Tabulated maximum atomic spin moment and band gap on the k-point mesh for crystals that contain caesium

Collected below are the maximum atomic spin moment and band gap on the k-point mesh of 9 crystals that contain caesium, obtained from r2SCAN calculations carried out with VASP. The crystal structures had been relaxed beforehand with PBE+U. A gap below 0.1 eV counts as zero. Strictly speaking, the mean atomic mass is not an outcome of the calculations but a consequence of the composition given by the formula.

```
crystal      structure  mean atomic mass (u)  max. spin moment of an atom (μB)  gap on the k-point mesh (eV)
Cs2Mn2O3        P2_1/c                    61                              4.40                           2.2
CsMnW2O8           P-1                    57                              3.71                           1.3
Cs2FeCoF6        P-3m1                    49                              3.80                           0.9
CsK2Co2F9     P6_3/mmc                    36                              3.19                           0.8
CsVGaO4           Imm2                    45                              0.87                           0.5
Cs2KCrF7        P4/mbm                    45                              1.95                           0.4
Cs4Rb2Mn2O7     P2_1/c                    62                              2.79                           0.2
Cs3MnCu2F9      P4/mmm                    50                              4.50                           0.0
CsFeRhF6          Imma                    45                              3.83                           0.0
```

The band gap on the k-point mesh gives little indication of the mean atomic mass here. Taken together, the 4 crystals that contain oxygen reach a mean band gap on the k-point mesh of 1.1 eV. For the remaining crystals the mean is 0.4 eV.